### Crystals that contain niobium: calculated formation energy and density

For 9 crystals that contain niobium I computed formation energy and density at the vdW-DF level in SIESTA. The table gives the values. I note that calculations like these cannot tell which of the crystals can be made. Some of them exist only on paper.

```
crystal	formation energy (eV/atom)	density (g/cm³)
NbWS4 (P-6m2)	-1.174	5.48
NbWO5 (I4mm)	-2.399	4.45
NbRe (Cmme)	-0.022	13.73
Li2TaNbO6 (R-3)	-2.857	5.71
TiNbO4 (Pmn2_1)	-3.018	4.86
Nb4Mo2C3N3 (P3m1)	-0.740	8.03
Ta2NbCN2 (Cm)	-1.055	11.29
Sr2NbRuO6 (I4/m)	-2.726	5.82
Zr2Nb4C3N3 (P3m1)	-1.095	7.37
```

In most cases I see a higher density go along with a higher formation energy. An exception is NbWS4: its formation energy (-1.174 eV/atom) is higher than that of Sr2NbRuO6 (-2.726 eV/atom), yet its density (5.48 g/cm³) is lower than that of Sr2NbRuO6 (5.82 g/cm³). Comparing NbWO5 with Li2TaNbO6 gives another exception. NbWO5 has the higher formation energy, -2.399 eV/atom compared with -2.857 eV/atom. Its density, however, is lower, with 4.45 g/cm³ for NbWO5 and 5.71 g/cm³ for Li2TaNbO6. I separated the 4 crystals that contain oxygen from the rest. Their mean density is 5.21 g/cm³, that of the rest 9.18 g/cm³. The largest value of density in this set, 13.73 g/cm³, is that of NbRe. The smallest, 4.45 g/cm³, is that of NbWO5.